Let's look at 11 crystals of space group R-3c. We use MACE with MACE-MPA-0 to calculate their elastic constant C44, longitudinal speed of sound and elastic constant C13, and the table sums them up.

| crystal | C44 (GPa) | longitudinal speed of sound (km/s) | C13 (GPa) |
|---|---|---|---|
| AlInSe3 | 14 | 3.555 | 27.4 |
| AlInS3 | 24 | 5.183 | 39.7 |
| ScBS3 | 29 | 6.649 | 50.2 |
| TlBO3 | 35 | 4.700 | 72.2 |
| LiBiO3 | 56 | 4.955 | 70.4 |
| LuScO3 | 59 | 5.678 | 74.4 |
| ScInO3 | 60 | 6.085 | 78.1 |
| NbCuO3 | 66 | 6.798 | 146.4 |
| Ni2O3 | 70 | 7.141 | 150.0 |
| GaBO3 | 74 | 8.150 | 88.9 |
| HfZnO3 | 92 | 6.134 | 122.6 |

When the elastic constant C13 goes up, the elastic constant C44 mostly goes up with it. One exception shows up with NbCuO3 and GaBO3: NbCuO3 has the higher elastic constant C13 (146.4 GPa against 88.9 GPa), and still its elastic constant C44 is lower, 66 GPa against 74 GPa. Of all these crystals, AlInSe3 shows the lowest elastic constant C44 at 14 GPa, while HfZnO3 reaches 92 GPa, the highest elastic constant C44 here. Group the 8 crystals that contain oxygen together, and their mean elastic constant C44 comes to 64 GPa. The rest come to 22 GPa.